For 6 iridium-doped crystals that contain oxygen the gap between filled and empty levels and substitution energy were computed with r2SCAN, using VASP, and the results are listed below.

| crystal | crystal structure | defect | gap between filled and empty levels (eV) | substitution energy (eV) |
|---|---|---|---|---|
| MgRh2O4 | spinel | Ir-doped, cell of 28 atoms | 1.2 | 1.1 |
| Ta2O5 | Cmmm | Ir-doped, cell of 28 atoms | 0.5 | 9.3 |
| InGaZnO4 | R3m | Ir-doped, cell of 28 atoms | 0.3 | 6.0 |
| TaInO4 | P2/c | Ir-doped, cell of 24 atoms | 0.2 | 9.2 |
| PbTiO3 | P4mm | Ir-doped, cell of 40 atoms | 0.0 | 4.0 |
| LiLa2FeO6 | R-3 | Ir-doped, cell of 40 atoms | 0.0 | 2.1 |

Comparing the gap between filled and empty levels with the substitution energy across the table, no obvious trend shows up. The defects are neutral, and their energies are for atoms exchanged with the pure elements.